# Crystals that contain nickel: density and density of states near the Fermi level

The calculations used r2SCAN in the unnamed plane-wave code and cover 13 crystals that contain nickel. For each, the table gives the density and density of states near the Fermi level.

```
crystal,density (g/cm³),DOS within 0.2 eV of the Fermi level (states/eV per atom)
CoNiSi4 (R-3m),5.03,0.17
Al3NiAg (P3m1),5.34,0.19
Ni3P (P6_322),7.13,0.39
La2GaNiSb4 (P-4m2),7.28,0.36
Al3Ni2Ag3 (P4mm),7.47,0.36
Co2NiPtSi4 (Pm),8.04,0.21
CoNiPtSi3 (R3m),8.15,0.48
NiGe (CsCl type),8.62,0.46
NiIrSn4 (P4/mmm),9.69,0.29
CoNiMo2 (Pmmm),10.06,0.75
Al3Ni2Au3 (P4mm),11.27,0.35
NiAuSn (I4/mmm),12.00,0.64
Ta2CoNi (Pmmm),14.29,0.94
```

Of all crystals listed, Ta2CoNi has the highest density of states near the Fermi level (0.94 states/eV per atom), while CoNiSi4 has the lowest density of states near the Fermi level (0.17 states/eV per atom). A higher density of states near the Fermi level generally goes with a higher density, although not in every case. Ni3P and NiIrSn4 run against this tendency. Ni3P has the higher density of states near the Fermi level of the two (0.39 states/eV per atom against 0.29 states/eV per atom), yet its density is lower (7.13 g/cm³ against 9.69 g/cm³). A further exception is found for CoNiPtSi3 relative to Al3Ni2Au3. Its density of states near the Fermi level of 0.48 states/eV per atom is higher than the value of 0.35 states/eV per atom for Al3Ni2Au3. Its density, however, is lower, at 8.15 g/cm³ compared with 11.27 g/cm³.